The table lists the density of states near the Fermi level and work function of 7 films with (001) faces, calculated with LDA in PySCF 2.15.1. Prior to the calculations, each structure was relaxed using PBE.

```
crystal            crystal structure                     film  DOS within 0.2 eV of the Fermi level (states/eV per atom)  work function (eV)
Ga3In3Bi4As2(001)                  –  15 Å, As at the surface                                                        0.4               5.126
Au2Pd(001)                         –  12 Å, Au at the surface                                                        0.4               5.682
Ga3In3Bi4P2(001)                   –   15 Å, P at the surface                                                        0.4               5.426
LuBi(001)                  rock salt                   12.5 Å                                                        0.1               4.415
TaC(001)                           –  13 Å, Ta at the surface                                                        0.3               4.137
Rh(001)                            –  12 Å, Rh at the surface                                                        1.5               5.490
Ta2MoC3(001)                       –  13 Å, Mo at the surface                                                        0.4               4.716
```

Au2Pd(001) shows the largest work function of the set, 5.682 eV, and TaC(001) the smallest, 4.137 eV. Crystals with a larger work function tend to have a higher density of states near the Fermi level as well. Au2Pd(001) and Rh(001) depart from this. Au2Pd(001) has the larger work function (5.682 eV against 5.490 eV), yet its density of states near the Fermi level is lower (0.4 states/eV per atom against 1.5 states/eV per atom).